### Computed band gaps across crystals of space group Cm

The following table gathers 8 crystals of space group Cm, together with their band gaps as calculated at the r2SCAN+rVV10 level in VASP. All calculations start from structures that were relaxed with r2SCAN+D3(BJ) in a previous step. Unlike the other columns, the mean atomic mass was not calculated but simply follows from the formula of each crystal.

| crystal | mean atomic mass (u) | band gap (eV) |
|---|---|---|
| AlB4As2N3 | 26.2 | 0.89 |
| GaB4As2N3 | 30.5 | 0.93 |
| InB4As2N3 | 35.0 | 0.43 |
| HfMoS4 | 67.1 | 0.00 |
| TaNb3TeS7 | 67.6 | 0.00 |
| Ti4Te5S3 | 77.1 | 0.00 |
| W2Mo2Se5S3 | 87.6 | 0.95 |
| BiSb5Te7Se2 | 124.6 | 0.25 |

The series AlB4As2N3 0.89 eV, GaB4As2N3 0.93 eV, InB4As2N3 0.43 eV shows that moving one element down its group does not shift the band gap consistently in one direction. For this set of crystals, the mean atomic mass neither rises nor falls in any recognisable way with the band gap. The 3 crystals that contain tellurium have a mean band gap of 0.08 eV, while the others average 0.64 eV.